For 10 crystals of space group R-3m, the band gaps were calculated with PBEsol using FLEUR. The results are collected in the following table. The geometries were not relaxed in these calculations but taken from an earlier relaxation with PBE+D3(BJ). The mean atomic mass is derived from the formula alone and does not come from the calculations.

| crystal | mean atomic mass (u) | band gap (eV) |
|---|---|---|
| CdCl2 | 61 | 3.31 |
| GaS | 51 | 1.31 |
| Sc2Se3 | 65 | 0.94 |
| Bi2S3 | 103 | 0.47 |
| Tl2O | 142 | 0.30 |
| MnBi2Te4 | 140 | 0.27 |
| Bi2Te3 | 160 | 0.21 |
| Sb2Te2Se | 116 | 0.00 |
| CuCl2 | 45 | 0.00 |
| NbS2 | 52 | 0.00 |

The band gap and the mean atomic mass do not appear to be related in any clear way here.